The table below lists the maximum shift of a host atom and defect formation energy of 9 point defects in crystals that contain carbon, calculated at the LDA level with GPAW 26.7.0.

```
crystal  crystal structure                                                                              defect  max. shift of a host atom (Å)  defect formation energy (eV)
Ta2NbC3              P-3m1                                                 Ta-on-Nb antisite, cell of 24 atoms                           0.01                         −0.07
TiAlWC               P-3m1                                                    C interstitial, cell of 33 atoms                           0.20                          1.20
Si5SnC6               P3m1                                                    H interstitial, cell of 49 atoms                           0.26                          1.64
Si2GeC                  Cm                                    Si-on-C antisite (site 3 of 3), cell of 36 atoms                           0.35                         −0.02
TiC            zinc blende                                                        Ti vacancy, cell of 31 atoms                           0.35                          8.36
Zn5TeC2              P-62m  Zn vacancy (site 2 of 2), −2% biaxial strain in the (0001) plane, cell of 23 atoms                           0.38                          2.11
C                   I4/mmm                                                    F interstitial, cell of 33 atoms                           0.46                          7.00
Si7Ge6C                 Cm                                          Si vacancy (site 5 of 7), cell of 27 atoms                           0.58                          2.51
SiC            zinc blende                                                    C interstitial, cell of 55 atoms                           0.65                          6.97
```

On the whole, crystals with a larger maximum shift of a host atom also have a higher defect formation energy. Compare the Si vacancy in Si7Ge6C with the Ti vacancy in TiC: maximum shift of a host atom 0.58 Å against 0.35 Å, defect formation energy 2.51 eV against 8.36 eV. Here the larger maximum shift of a host atom comes with a lower defect formation energy, contrary to the tendency. At the top of the range for maximum shift of a host atom is the C interstitial in SiC, with 0.65 Å. At the bottom is the Ta-on-Nb antisite in Ta2NbC3, with 0.01 Å. For the 4 entries that contain silicon, the mean maximum shift of a host atom is 0.46 Å. The remaining entries have a mean of 0.28 Å. The defects are neutral, and their energies are for atoms exchanged with the pure elements.